### Crystals of two elements: phonon-limited electron mobility at 300 K and bulk modulus

Calculations with PBEsol in Quantum ESPRESSO give the phonon-limited electron mobility at 300 K and bulk modulus of the 6 crystals of two elements shown in the table. The mobility also draws on other calculations: HSE06 bands from VASP, and GGA electron–phonon couplings from Quantum ESPRESSO.

```json
[
  {"crystal": "Sr2Si (antifluorite)", "electron mobility at 300 K (cm²/(V s))": 57.39, "bulk modulus (GPa)": 30.90},
  {"crystal": "MgH2 (rutile)", "electron mobility at 300 K (cm²/(V s))": 169.16, "bulk modulus (GPa)": 51.67},
  {"crystal": "ZnS (wurtzite)", "electron mobility at 300 K (cm²/(V s))": 458.87, "bulk modulus (GPa)": 79.54},
  {"crystal": "BAs (wurtzite)", "electron mobility at 300 K (cm²/(V s))": 550.43, "bulk modulus (GPa)": 141.35},
  {"crystal": "CdSe (zinc blende)", "electron mobility at 300 K (cm²/(V s))": 750.13, "bulk modulus (GPa)": 52.01},
  {"crystal": "SiC (wurtzite)", "electron mobility at 300 K (cm²/(V s))": 1586.83, "bulk modulus (GPa)": 221.20}
]
```

The bulk modulus is highest for SiC and lowest for Sr2Si, at 221.20 GPa and 30.90 GPa respectively. In general, the higher the phonon-limited electron mobility at 300 K, the higher the bulk modulus, although the trend is not strict. An exception: CdSe has a higher phonon-limited electron mobility at 300 K than ZnS (750.13 cm²/(V s) and 458.87 cm²/(V s)), but the bulk modulus of CdSe, 52.01 GPa, is lower than that of ZnS, 79.54 GPa.